## Elastic constant C33, mean nearest-neighbour distance, density and elastic constant C11 of crystals of three elements

Calculated elastic constant C33, mean nearest-neighbour distance, density and elastic constant C11 for 15 crystals of three elements. Method CHGNet 0.3.0, program the chgnet package.

```
crystal,structure,C33 (GPa),mean nearest-neighbour distance (Å),density (g/cm³),C11 (GPa)
CrMoO6,P4/mmm,383.2,1.8516,3.80,252
InAlN2,P3m1,284.7,1.9691,5.31,250
ZnGeN2,P3m1,218.1,1.8900,5.74,185
InAgO3,R3m,183.4,2.1022,6.69,140
Cr3NiO6,R3,167.3,1.9837,5.11,219
VInO3,R3c,157.7,2.0583,5.97,137
TiVO4,I-4m2,155.3,1.9408,3.87,183
Fe3AsO7,R3m,146.5,1.8309,4.19,117
Ga3As2N,P3m1,107.4,2.2381,5.34,58
LiCrS2,P-3m1,86.9,2.4739,3.18,108
ZnSnP2,I-42d,73.4,2.4316,4.40,75
AlInP2,P3m1,70.8,2.4240,3.66,88
NaCrS2,P-3m1,58.5,2.5427,3.18,68
K2SnF6,P-3m1,28.9,2.1818,3.41,36
BaCd2Sb2,P-3m1,13.3,3.0776,5.97,25
```

CrMoO6 has the highest elastic constant C33 in the table, 383.2 GPa. BaCd2Sb2 has the lowest, 13.3 GPa. In most rows a higher elastic constant C33 goes with a higher elastic constant C11. Ga3As2N and AlInP2 go against the trend. Elastic constant C33: 107.4 GPa and 70.8 GPa. Elastic constant C11: 58 GPa and 88 GPa, so the elastic constant C11 of Ga3As2N is lower. 6 crystals contain oxygen. Their mean elastic constant C33 is 198.9 GPa, against 104.7 GPa for the rest.